# Calculated minimum direct gaps, crystals that contain aluminium

For 6 crystals that contain aluminium I ran PBEsol+D3 calculations in PySCF 2.15.1. The table gives the resulting minimum direct gaps. The geometries come from an earlier r2SCAN relaxation. The mean atomic mass is not a calculated result. It follows from the formula.

```
crystal            minimum direct gap (eV)  mean atomic mass (u)
Al3InAs2P2 (Pmm2)                      1.3                    51
AlInSbP (Pmm2)                         0.2                    74
AlSb (P4_2/mnm)                        0.9                    74
AlN (P4_2/mnm)                         3.9                    20
AlP (P4_2/mnm)                         1.8                    29
AlS (Pnnm)                             1.8                    30
```

- AlN has the largest minimum direct gap in the table, 3.9 eV. AlInSbP has the smallest, 0.2 eV.
- Crystals with a higher mean atomic mass mostly have a smaller minimum direct gap.
- Mean minimum direct gap: 1.1 eV for the 3 crystals that contain phosphorus, 2.2 eV for the rest.